Films with (0001) faces: calculated density of states near the Fermi level and mean nearest-neighbour distance

For 10 films with (0001) faces, the density of states near the Fermi level and mean nearest-neighbour distance were calculated in Quantum ESPRESSO 7.5 at the LDA level and are listed below.

| crystal | crystal structure | film | DOS within 0.2 eV of the Fermi level (states/eV per atom) | mean nearest-neighbour distance (Å) |
|---|---|---|---|---|
| Ti2O3(0001) | R-3c | 6.9 Å | 1.161 | 1.894 |
| Mo2P2O(0001) | R-3m | 6.2 Å | 0.960 | 2.034 |
| Ru3Mo(0001) | P6_3/mmc | 10.7 Å | 0.933 | 2.568 |
| LaY2(0001) | – | 9 Å, Y at the surface | 2.287 | 3.444 |
| LaY(0001) | – | 12 Å, Y at the surface | 1.752 | 3.382 |
| Ru(0001) | hcp | 4.3 Å | 1.289 | 2.496 |
| La(0001) | – | 9 Å, La at the surface | 1.953 | 3.508 |
| MnW3(0001) | R-3m | 5.3 Å | 0.853 | 2.438 |
| Ti(0001) | hcp | 15.8 Å | 1.335 | 2.733 |
| AlCoW(0001) | P3_112 | 10.7 Å | 0.632 | 2.480 |

At the top of the mean nearest-neighbour distance range sits La(0001) with 3.508 Å. At the bottom is Ti2O3(0001) with 1.894 Å. By and large, density of states near the Fermi level increases along with mean nearest-neighbour distance across these crystals. One exception: AlCoW(0001) has the larger mean nearest-neighbour distance (2.480 Å against 1.894 Å for Ti2O3(0001)), yet its density of states near the Fermi level (0.632 states/eV per atom) is lower than that of Ti2O3(0001) (1.161 states/eV per atom).